# Data on crystals of three elements: minimum direct gaps

For 11 crystals of three elements, the minimum direct gaps given here were obtained from HSE03 calculations carried out with the unnamed code. Each structure entered these calculations after a prior relaxation with PBEsol. The mean atomic mass needs no calculation of the crystal and is obtained from the formula alone.

| crystal | mean atomic mass (u) | minimum direct gap (eV) |
|---|---|---|
| Al2GaSb3 (P3m1) | 81 | 1.10 |
| Cu2ICl (P3m1) | 72 | 1.79 |
| Sc4GaN5 (C2/m) | 32 | 2.16 |
| SrTiO3 (cubic perovskite) | 37 | 3.48 |
| CaTiO3 (cubic perovskite) | 27 | 3.68 |
| ScInO3 (R3c) | 42 | 4.20 |
| ZnGa2O4 (spinel) | 38 | 4.32 |
| Hf2SnO6 (P-3m1) | 64 | 4.46 |
| Mg7ZnO8 (Cmmm) | 23 | 5.53 |
| BeSiN2 (Pna2_1) | 16 | 6.39 |
| ScAl3O6 (R3) | 22 | 6.95 |

- The mean atomic mass and the minimum direct gap tend to move in opposite directions: where the mean atomic mass is higher, the minimum direct gap is mostly smaller.
- This is not without exceptions. Hf2SnO6, whose mean atomic mass of 64 u is higher than that of Sc4GaN5 (32 u), has a minimum direct gap of 4.46 eV, which is larger than the 2.16 eV of Sc4GaN5.
- Among the 3 crystals that contain gallium, the minimum direct gap averages 2.53 eV, whereas the others give a mean of 4.56 eV.
- Among the entries, ScAl3O6 has the largest minimum direct gap at 6.95 eV, while Al2GaSb3 has the smallest, at 1.10 eV.